The maximum zone-centre phonon frequency without LO shift, formation energy, density and mean nearest-neighbour distance of crystals of four elements

For 9 crystals of four elements, the table gives the maximum zone-centre phonon frequency without LO shift, formation energy, density and mean nearest-neighbour distance. These are calculated values, obtained with MACE-MPA-0 in MACE.

| crystal | structure | max. phonon at Γ, no LO shift (cm⁻¹) | formation energy (eV/atom) | density (g/cm³) | mean nearest-neighbour distance (Å) |
|---|---|---|---|---|---|
| YSc8InN10 | P-1 | 622.8 | -1.70 | 4.89 | 2.2330 |
| ZnCu2SnO4 | I-4 | 511.9 | -1.06 | 5.88 | 2.0296 |
| NiPdRu6Si4 | Pm | 330.5 | -0.42 | 9.41 | 2.4379 |
| MgSi2GeO7 | C2 | 1055.2 | -2.60 | 3.76 | 1.6964 |
| ZrNbSiN | R3m | 377.8 | -0.85 | 6.33 | 2.3452 |
| Hf2TiNbO8 | P-4m2 | 679.3 | -3.22 | 7.91 | 2.0110 |
| MgCdSn8Se10 | P3m1 | 240.0 | -0.40 | 4.75 | 2.8634 |
| BaCaTiO4 | I4mm | 592.7 | -3.10 | 4.78 | 2.1386 |
| ZnHgC2O6 | R-3 | 1332.6 | -1.34 | 5.70 | 1.4940 |

The formation energy is highest for MgCdSn8Se10, with -0.40 eV/atom, and lowest for Hf2TiNbO8, with -3.22 eV/atom. Crystals with a higher formation energy mostly have a lower maximum zone-centre phonon frequency without LO shift, though the trend is not strict. Compare ZnHgC2O6 and BaCaTiO4. The formation energy is higher for ZnHgC2O6 (-1.34 eV/atom against -3.10 eV/atom), but the maximum zone-centre phonon frequency without LO shift of ZnHgC2O6 is higher (1332.6 cm⁻¹ against 592.7 cm⁻¹), contrary to the trend.